Calculated minimum direct gaps of crystals of two elements

For 12 crystals of two elements, the minimum direct gaps were determined by calculation. The method was rSCAN and the code was VASP 6.6.1. The crystal structures had previously been relaxed with PBEsol. The mean atomic mass requires no calculation, as it is fixed by the chemical formula.

```json
[
  {"crystal": "Bi2O3 (R-3c)", "mean atomic mass (u)": 93.2, "minimum direct gap (eV)": 2.97},
  {"crystal": "MnTe (NiAs type)", "mean atomic mass (u)": 91.3, "minimum direct gap (eV)": 0.84},
  {"crystal": "SiGe15 (P3m1)", "mean atomic mass (u)": 69.8, "minimum direct gap (eV)": 0.25},
  {"crystal": "SnO2 (fluorite)", "mean atomic mass (u)": 50.2, "minimum direct gap (eV)": 2.04},
  {"crystal": "ZnCl2 (Pnnm)", "mean atomic mass (u)": 45.4, "minimum direct gap (eV)": 4.00},
  {"crystal": "ScCl3 (P6_3/m)", "mean atomic mass (u)": 37.8, "minimum direct gap (eV)": 3.60},
  {"crystal": "GeO2 (P3_121)", "mean atomic mass (u)": 34.9, "minimum direct gap (eV)": 4.14},
  {"crystal": "GeO2 (P3_221)", "mean atomic mass (u)": 34.9, "minimum direct gap (eV)": 3.88},
  {"crystal": "Cr2O3 (R-3c)", "mean atomic mass (u)": 30.4, "minimum direct gap (eV)": 2.50},
  {"crystal": "SiC (wurtzite)", "mean atomic mass (u)": 20.0, "minimum direct gap (eV)": 4.49},
  {"crystal": "Si3N4 (Fd-3m)", "mean atomic mass (u)": 20.0, "minimum direct gap (eV)": 3.99},
  {"crystal": "SiO2 (rutile)", "mean atomic mass (u)": 20.0, "minimum direct gap (eV)": 6.27}
]
```

SiO2 shows the largest minimum direct gap of the set (6.27 eV). At the other end lies SiGe15, with 0.25 eV. A higher mean atomic mass is, for the most part, accompanied by a smaller minimum direct gap. ZnCl2 and Cr2O3 run counter to this tendency. The mean atomic mass of ZnCl2 (45.4 u) exceeds that of Cr2O3 (30.4 u), whereas the minimum direct gap of ZnCl2 (4.00 eV) is larger than that of Cr2O3 (2.50 eV).